### Outward shift of the neighbours, gap between filled and empty levels and maximum shift of a host atom of selenium vacancies in crystals that contain sulfur: calculated values

Using VASP at the r2SCAN+D3(BJ) level, the outward shift of the neighbours, gap between filled and empty levels and maximum shift of a host atom were worked out for 11 selenium vacancies in crystals that contain sulfur, as the table shows.

| crystal | crystal structure | defect | mean outward shift of neighbours (Å) | gap between filled and empty levels (eV) | max. shift of a host atom (Å) |
|---|---|---|---|---|---|
| In4Se3S | P3m1 | Se vacancy (site 1 of 3), cell of 31 atoms | −0.251 | 0.64 | 0.3 |
| Ga8Te4Se3S | P3m1 | Se vacancy (site 1 of 3), cell of 47 atoms | −0.092 | 0.50 | 0.7 |
| W3MoSe5S3 | P3m1 | Se vacancy (site 5 of 5), cell of 35 atoms | −0.087 | 0.45 | 0.1 |
| W2Se3S | C2/m | Se vacancy (site 3 of 3), cell of 23 atoms | −0.070 | 0.52 | 0.1 |
| WSeS | Pm | Se vacancy (site 4 of 4), cell of 23 atoms | −0.069 | 0.63 | 0.1 |
| W2Mo2Se7S | Pm | Se vacancy (site 4 of 7), cell of 23 atoms | −0.066 | 0.59 | 0.1 |
| W2SeS3 | P3m1 | Se vacancy, cell of 23 atoms | −0.065 | 0.58 | 0.1 |
| Mo4Se7S | P3m1 | Se vacancy (site 1 of 7), cell of 35 atoms | −0.026 | 0.39 | 0.1 |
| Sn2SeS3 | P3m1 | Se vacancy, cell of 23 atoms | 0.001 | 0.42 | 0.6 |
| ZrTiSeS3 | P3m1 | Se vacancy, cell of 23 atoms | 0.245 | 0.00 | 0.3 |
| HfSeS | P3m1 | Se vacancy, cell of 26 atoms | 0.305 | 0.00 | 0.3 |

Broadly, the crystals with the larger gaps between filled and empty levels were those with the smaller outward shifts of the neighbours. One exception was the Se vacancy in WSeS compared with the Se vacancy in Ga8Te4Se3S. Its gap between filled and empty levels was larger, at 0.63 eV versus 0.50 eV, but its outward shift of the neighbours, at −0.069 Å, was larger than the −0.092 Å of the Se vacancy in Ga8Te4Se3S. The 5 crystals that contain tungsten had a mean gap between filled and empty levels of 0.55 eV, the rest one of 0.33 eV.